Here we look at 6 crystals of space group P3m1. For each one, the table gives the volume per atom, Fermi velocity, density of states near the Fermi level and density, calculated with PBE+rVV10L using VASP 6.6.1.

| crystal | volume per atom (Å³) | mean Fermi velocity (×10⁵ m/s) | DOS within 0.2 eV of the Fermi level (states/eV per atom) | density (g/cm³) |
|---|---|---|---|---|
| IrTeO | 17.00 | 2.3 | 1.068 | 10.9 |
| Ti2AlCu | 15.55 | 2.6 | 0.582 | 5.0 |
| TiTeO | 18.91 | 1.9 | 0.654 | 5.6 |
| CdSnSb2 | 35.62 | 3.3 | 0.282 | 5.5 |
| Ti2AlPt | 16.11 | 2.5 | 0.771 | 8.2 |
| Ti2AlRu | 15.78 | 2.6 | 0.856 | 5.9 |

In this table, a higher density mostly comes with a higher density of states near the Fermi level. We should read this as a tendency, since not every pair of crystals follows it. CdSnSb2 does not follow this pattern. Its density of 5.5 g/cm³ is higher than the 5.0 g/cm³ of Ti2AlCu, yet its density of states near the Fermi level, 0.282 states/eV per atom, is lower than that of Ti2AlCu (0.582 states/eV per atom). For TiTeO the density is 5.6 g/cm³, and for CdSnSb2 it is 5.5 g/cm³, which is very close. The density of states near the Fermi level of the two is not close at all: 0.654 states/eV per atom compared with 0.282 states/eV per atom. The crystal with the highest density is IrTeO (10.9 g/cm³), and the one with the lowest density is Ti2AlCu (5.0 g/cm³).